### Computed density, formation energy and mean nearest-neighbour distance of crystals of space group R-3m

For 9 crystals of space group R-3m we calculated the density, formation energy and mean nearest-neighbour distance with r2SCAN in the unnamed plane-wave code, and the results are gathered in the table below. While the other values are calculated, the mean atomic mass is read off from the composition given by the formula.

```
crystal     density (g/cm³)  mean atomic mass (u)  formation energy (eV/atom)  mean nearest-neighbour distance (Å)
Rh3Sn2S2               8.15                  87.2                      -0.562                                 2.44
Sc3AlN4                4.27                  27.2                      -1.948                                 2.18
BaCu4As2               7.19                  77.3                      -0.403                                 2.57
Ta6Al7                10.14                  98.0                      -0.306                                 2.63
NaSbTe2                5.22                 100.0                      -0.536                                 3.13
Ba4ZnCdSn2             5.36                 120.6                      -0.575                                 3.62
MgPd4O8                5.95                  44.5                      -0.741                                 2.04
Nb4WSi5                6.93                  69.6                      -0.067                                 2.54
W3Mo4                 13.71                 133.6                       0.431                                 2.70
```

- Crystals with a higher density mostly have a higher formation energy as well, although the trend is not strict.
- Rh3Sn2S2 and Nb4WSi5 break the pattern: Rh3Sn2S2 has the higher density of the two (8.15 g/cm³ versus 6.93 g/cm³), and still its formation energy (-0.562 eV/atom) is lower than that of Nb4WSi5 (-0.067 eV/atom).
- MgPd4O8 and NaSbTe2 also go against the tendency. The density of MgPd4O8 is higher at 5.95 g/cm³, compared with 5.22 g/cm³ for NaSbTe2, but its formation energy is lower, -0.741 eV/atom against -0.536 eV/atom.
- Of all the crystals in the table, W3Mo4 has the highest density at 13.71 g/cm³, while Sc3AlN4 has the lowest at 4.27 g/cm³.